## Computed electronic permittivity and Debye temperature of crystals that contain tin

For 11 crystals that contain tin, the electronic permittivity and Debye temperature given here were obtained from calculations with PBEsol, performed in VASP.

```
crystal     structure  electronic relative permittivity  elastic Debye temperature (K)
Cs2SnBr5Cl       I4mm                              3.51                          120.9
Cs2SnBrCl5       I4mm                              3.07                          134.4
SiGeSn2O8          C2                              3.12                          226.2
SnSiO4          F-43m                              2.23                          353.1
SnSiO3            R-3                              4.61                          395.9
HfTi2SnO8          P2                              5.15                          422.7
Sr6SnO8         Fm-3m                              3.65                          423.8
MgHfZnSnO6         R3                              4.34                          510.9
Si3Ge2SnN8         C2                              5.42                          675.6
Si2GeSnO8          P2                              4.07                          761.4
TiSi2SnO8        Pmmm                              4.81                          782.6
```

- Crystals with a higher electronic permittivity generally have a higher Debye temperature as well, although the relation is not strict.
- HfTi2SnO8 and Si2GeSnO8 do not follow the tendency. The electronic permittivity is 5.15 for HfTi2SnO8 and 4.07 for Si2GeSnO8, so higher for HfTi2SnO8, while the Debye temperature of HfTi2SnO8 (422.7 K) is lower than that of Si2GeSnO8 (761.4 K).
- Of all the entries, TiSi2SnO8 shows the highest Debye temperature (782.6 K), while Cs2SnBr5Cl shows the lowest Debye temperature (120.9 K).
- Among the crystals in the table, 6 contain silicon. Their mean Debye temperature is 532.5 K, compared with 322.5 K for the remainder.